For 8 crystals of space group Cm, the table reports the mean nearest-neighbour distance, formation energy and band gap. These are calculated values: VASP was used with LDA throughout.

| crystal | mean nearest-neighbour distance (Å) | formation energy (eV/atom) | band gap (eV) |
|---|---|---|---|
| Al3B3Sb2N4 | 1.7350 | -0.48 | 0.00 |
| MgZnO2 | 1.9479 | -2.36 | 2.01 |
| Ga2Cd3GeO8 | 1.9639 | -1.70 | 0.53 |
| Mg5CdO6 | 1.9652 | -2.65 | 1.95 |
| Al2GaInSe6 | 2.4139 | -0.60 | 1.24 |
| Ga5SbTe5Se4 | 2.5575 | -0.26 | 0.00 |
| WSiGe | 2.5973 | -0.22 | 0.00 |
| AlIn5Sb5P | 2.6659 | -0.09 | 0.00 |

The band gap and the formation energy tend to run in opposite directions here: a larger band gap usually comes with a lower formation energy. MgZnO2 and Mg5CdO6 go against this tendency. The band gap of MgZnO2 (2.01 eV) is larger than that of Mg5CdO6 (1.95 eV), yet its formation energy (-2.36 eV/atom) is higher than the formation energy of Mg5CdO6 (-2.65 eV/atom). The mean formation energy is -2.24 eV/atom for the 3 crystals that contain oxygen and -0.33 eV/atom for all the others. Measured band gaps are usually larger than those calculated with LDA.